**Point defects in crystals that contain scandium, calculated gap between filled and empty levels, defect formation energy and maximum shift of a host atom**

The gap between filled and empty levels, defect formation energy and maximum shift of a host atom of 7 point defects in crystals that contain scandium were calculated with PBEsol, using the unnamed plane-wave code, and are given in the table.

| crystal | crystal structure | defect | gap between filled and empty levels (eV) | defect formation energy (eV) | max. shift of a host atom (Å) |
|---|---|---|---|---|---|
| YScGaN3 | P3m1 | Y-on-Ga antisite, cell of 24 atoms | 0.34 | -2.329 | 0.101 |
| Sc3AlN4 | C2/m | Sc-on-Al antisite, cell of 32 atoms | 0.09 | -1.820 | 0.075 |
| Sc2InN3 | P-3m1 | F interstitial, cell of 25 atoms | 0.00 | 1.132 | 0.283 |
| ScZnAlO4 | R3m | O vacancy (next to 1 Al and 3 Zn), −3% biaxial strain in the (0001) plane, cell of 27 atoms | 2.69 | 3.901 | 0.278 |
| BaScIO2 | Cmcm | Ba vacancy, cell of 29 atoms | 0.76 | 8.443 | 1.292 |
| ScInN2 | Cm | Sc vacancy (site 2 of 3), cell of 35 atoms | 0.16 | 10.360 | 0.360 |
| LaScO3 | Pnma | La vacancy, cell of 39 atoms | 0.00 | 12.593 | 0.516 |

Defect formation energy spans from -2.329 eV for the Y-on-Ga antisite in YScGaN3 to 12.593 eV for the La vacancy in LaScO3. Crystals with a larger maximum shift of a host atom mostly have a higher defect formation energy, with some exceptions. Compare the Y-on-Ga antisite in YScGaN3 and the Sc-on-Al antisite in Sc3AlN4. The Y-on-Ga antisite in YScGaN3 has a larger maximum shift of a host atom (0.101 Å vs 0.075 Å), but its defect formation energy is lower: -2.329 eV vs -1.820 eV. The defect energies are for neutral defects, with atoms exchanged with the pure elements.